Distance to the site's neighbours, change in volume per atom and gap between filled and empty levels of germanium-doped crystals

The following table holds calculated distance to the site's neighbours, change in volume per atom and gap between filled and empty levels for 7 germanium-doped crystals. We run all calculations with r2SCAN+rVV10 in the unnamed plane-wave code.

\begin{tabular}{lrrrrr}
\hline
crystal & crystal structure & defect & mean distance to neighbours (Å) & change in volume (\%) & gap between filled and empty levels (eV) \\
\hline
InAs & wurtzite & Ge-doped, cell of 36 atoms & 2.519 & -0.30 & 0.000 \\
CdSe & wurtzite & Ge-doped, cell of 36 atoms & 2.694 & 0.53 & 0.691 \\
Y2Si2O7 & P2\_1/m & Ge-doped, cell of 44 atoms & 1.743 & 0.85 & 5.506 \\
Mg3BN3 & P6\_3/mmc & Ge-doped, cell of 56 atoms & 1.759 & 1.56 & 0.561 \\
MnCN2 & R-3m & Ge-doped, cell of 32 atoms & 1.781 & 5.04 & 0.000 \\
MgTe & wurtzite & Ge-doped, cell of 36 atoms & 2.725 & -0.45 & 0.000 \\
SiO2 & Ibam & Ge-doped, cell of 54 atoms & 1.718 & 0.57 & 6.163 \\
\hline
\end{tabular}

The distance to the site's neighbours ranges from 1.718 Å for Ge-doped SiO2 to 2.725 Å for Ge-doped MgTe. Most crystals that have a larger gap between filled and empty levels show a smaller distance to the site's neighbours. Compare Ge-doped CdSe with Ge-doped MnCN2: Ge-doped CdSe has the larger gap between filled and empty levels, 0.691 eV against 0.000 eV, while its distance to the site's neighbours of 2.694 Å is larger than the 1.781 Å of Ge-doped MnCN2.